We compute the Fermi velocity and density of states near the Fermi level of 9 crystals that contain molybdenum with TPSS, using Quantum ESPRESSO, and collect the results in the table below. We relax all crystal structures with r2SCAN before these calculations. Unlike the other columns, the mean atomic mass is not a calculated result. It follows from the formula alone.

```
crystal   structure  mean Fermi velocity (×10⁵ m/s)  mean atomic mass (u)  DOS within 0.2 eV of the Fermi level (states/eV per atom)
WMo       CsCl type                           6.290                 139.9                                                        0.5
WMo            R-3m                           6.792                 139.9                                                        0.8
TaMo3    Cu3Au type                           3.329                 117.2                                                        1.5
NbMo      CsCl type                           8.459                  94.4                                                        0.6
NbMo           Cmmm                           7.557                  94.4                                                        0.6
HfMoCN         P3m1                           3.116                  75.1                                                        0.7
MoP       NiAs type                           5.916                  63.5                                                        0.4
ZrMoCN         P3m1                           2.850                  53.3                                                        0.8
TiMoCN         P3m1                           2.585                  42.5                                                        0.9
```

A higher mean atomic mass mostly goes with a higher Fermi velocity in this set. Compared with NbMo (CsCl type), WMo (CsCl type) has a higher mean atomic mass (139.9 u against 94.4 u), yet a lower Fermi velocity (6.290 ×10⁵ m/s against 8.459 ×10⁵ m/s), contrary to the trend.